Crystals of space group I-42m: calculated volume per atom, density and band gap

For 12 crystals of space group I-42m, we calculated the volume per atom, density and band gap with PBEsol, using Quantum ESPRESSO, and the results are collected in the table below. The mean atomic mass listed here is fixed by the formula and is therefore not an outcome of the calculations.

```json
[
  {"crystal": "Al4SiSN2", "volume per atom (Å³)": 15.05, "mean atomic mass (u)": 25, "density (g/cm³)": 2.70, "band gap (eV)": 0.0},
  {"crystal": "Si7Ge", "volume per atom (Å³)": 20.31, "mean atomic mass (u)": 34, "density (g/cm³)": 2.75, "band gap (eV)": 0.4},
  {"crystal": "ZrNb2GeO8", "volume per atom (Å³)": 10.44, "mean atomic mass (u)": 40, "density (g/cm³)": 6.33, "band gap (eV)": 0.0},
  {"crystal": "LaYSc2O6", "volume per atom (Å³)": 12.52, "mean atomic mass (u)": 41, "density (g/cm³)": 5.49, "band gap (eV)": 3.3},
  {"crystal": "Na2SrGeS4", "volume per atom (Å³)": 23.62, "mean atomic mass (u)": 42, "density (g/cm³)": 2.94, "band gap (eV)": 2.5},
  {"crystal": "Cu2HgGeS4", "volume per atom (Å³)": 19.50, "mean atomic mass (u)": 66, "density (g/cm³)": 5.63, "band gap (eV)": 0.0},
  {"crystal": "TiCoCu2Se4", "volume per atom (Å³)": 20.69, "mean atomic mass (u)": 69, "density (g/cm³)": 5.52, "band gap (eV)": 0.0},
  {"crystal": "MnFeCo6Ni6Pt2", "volume per atom (Å³)": 11.19, "mean atomic mass (u)": 75, "density (g/cm³)": 11.19, "band gap (eV)": 0.0},
  {"crystal": "HfSn3Se8", "volume per atom (Å³)": 24.90, "mean atomic mass (u)": 97, "density (g/cm³)": 6.48, "band gap (eV)": 0.0},
  {"crystal": "ZnCu2PbTe4", "volume per atom (Å³)": 28.82, "mean atomic mass (u)": 114, "density (g/cm³)": 6.55, "band gap (eV)": 0.0},
  {"crystal": "CdCu2PbTe4", "volume per atom (Å³)": 30.38, "mean atomic mass (u)": 120, "density (g/cm³)": 6.54, "band gap (eV)": 0.0},
  {"crystal": "AlGaBi2Sb4", "volume per atom (Å³)": 35.21, "mean atomic mass (u)": 125, "density (g/cm³)": 5.91, "band gap (eV)": 0.0}
]
```

- The largest volume per atom in the table belongs to AlGaBi2Sb4 (35.21 Å³), and the smallest belongs to ZrNb2GeO8 (10.44 Å³).
- The volume per atom and the mean atomic mass largely move together, so a larger volume per atom mostly comes with a higher mean atomic mass.
- Compare Si7Ge with MnFeCo6Ni6Pt2. The volume per atom is larger for Si7Ge (20.31 Å³ against 11.19 Å³), but the mean atomic mass of Si7Ge is lower (34 u against 75 u).

Some of these crystals exist only on paper, and calculations of this kind cannot show whether all of them can be made.